**A table of Poisson's ratio, formation energy and transverse speed of sound for crystals of four elements**

We look at 10 crystals of four elements in this table. The columns hold the Poisson's ratio, formation energy and transverse speed of sound. Every value was calculated with MACE using MACE-MPA-0.

| crystal | Poisson's ratio | formation energy (eV/atom) | transverse speed of sound (km/s) |
|---|---|---|---|
| Sc2AlInS6 (R3) | 0.3218 | -1.2969 | 3.1 |
| Hf2TiWN4 (P2/m) | 0.3279 | -1.3568 | 2.9 |
| NaLiTa2O6 (Cmmm) | 0.2094 | -2.7927 | 3.9 |
| Al3Ga2As3P2 (Cm) | 0.2960 | -0.4779 | 3.2 |
| Sc2AlInO6 (R3) | 0.2958 | -3.0192 | 4.2 |
| HfTiCrN3 (Imm2) | 0.3066 | -1.3152 | 3.3 |
| Al9CuAgIr (P4mm) | 0.4211 | -0.1478 | 1.8 |
| Y2ScAlO6 (P4/mmm) | 0.2469 | -3.2348 | 4.6 |
| Al8Bi3Sb3P2 (P3m1) | 0.3358 | -0.1119 | 2.1 |
| Sr2SiGeO6 (Fm-3m) | 0.2042 | -2.6117 | 4.7 |

In this set, Al8Bi3Sb3P2 has the highest formation energy: -0.1119 eV/atom. Y2ScAlO6 lies at the other end, with -3.2348 eV/atom. Now compare formation energy and transverse speed of sound. Crystals with a higher formation energy mostly have a lower transverse speed of sound. This is a tendency, not a strict rule.

Here is a case that breaks the rule. Al3Ga2As3P2 has a formation energy of -0.4779 eV/atom, Hf2TiWN4 one of -1.3568 eV/atom. So the formation energy is higher for Al3Ga2As3P2. Its transverse speed of sound is 3.2 km/s, though, and that is higher than 2.9 km/s for Hf2TiWN4. Look at the 4 crystals that contain oxygen. On average their formation energy is -2.9146 eV/atom. For all the others it is -0.7844 eV/atom.